We list 10 films with (100) faces in the table below. Each row shows the electron affinity and band gap of one crystal. These values were computed with PBE in CP2K.

| crystal | crystal structure | film | electron affinity (eV) | band gap (eV) |
|---|---|---|---|---|
| Mg3ZnO4(100) | – | 8 Å, Mg at the surface | 2.499 | 2.275 |
| Sr2HfTiO6(100) | I4/m | 11.3 Å | 3.101 | 2.978 |
| PbSbBrO2(100) | I4mm | 7.9 Å | 3.719 | 1.867 |
| HfO2(100) | P4_2/mnm | 7.3 Å | 3.788 | 3.885 |
| LiP5(100) | Pna2_1 | 5.2 Å | 4.049 | 0.673 |
| ZrO2(100) | P4_2/mnm | 7.4 Å | 4.111 | 3.498 |
| Al2InP3(100) | Imm2 | 8.0 Å | 4.233 | 1.550 |
| Nb2O5(100) | C2/m | 19.5 Å | 4.494 | 1.327 |
| MgTa2O6(100) | P4_2/mnm | 9.5 Å | 4.834 | 3.237 |
| WO3(100) | P4/ncc | 5.3 Å | 5.690 | 2.641 |

The electron affinity ranges from 2.499 eV for Mg3ZnO4(100) to 5.690 eV for WO3(100). Sorting these crystals by electron affinity gives no clear pattern in the band gap.